# Calculated effective hole mass, effective electron mass and minimum direct gap for crystals that contain germanium

The effective hole mass, effective electron mass and minimum direct gap shown for these 10 crystals that contain germanium come from r2SCAN+rVV10 calculations run in VASP. Before these calculations, the structures had been relaxed with r2SCAN. The column of mean atomic mass is taken from the formula of each crystal.

```
crystal             mean atomic mass (u)  hole mass (mₑ)  electron mass (mₑ)  minimum direct gap (eV)
Ge2SeS (P4/nmm)                     64.1           0.102                0.14                    0.709
ZrGeTe4 (Cmc2_1)                   112.4           0.385                0.36                    0.671
Hf2NiPtGe2 (P-4m2)                 126.0           0.399                0.67                    0.741
Si3GeO8 (Pmmm)                      23.7           1.261                0.45                    4.857
HfSi2GeO8 (Immm)                    36.3           1.506                0.39                    3.265
GeSn3O8 (Pmmm)                      46.4           1.562                0.21                    1.518
ZrGeO4 (P2_1/c)                     38.0           1.923                0.79                    3.142
Hf3GeO8 (Pmmm)                      61.3           1.982                0.37                    2.224
Zr3GeO8 (Pmmm)                      39.5           2.110                0.38                    1.918
SiGeSnO6 (P1)                       35.0           3.691                0.47                    3.777
```

Of the crystals listed, Si3GeO8 has the largest minimum direct gap, at 4.857 eV, and ZrGeTe4 the smallest, at 0.671 eV. Crystals with a higher mean atomic mass tend to have a smaller minimum direct gap, though not in every case. Hf2NiPtGe2 runs against this: its mean atomic mass is higher than that of Ge2SeS (126.0 u against 64.1 u), yet its minimum direct gap is larger (0.741 eV against 0.709 eV).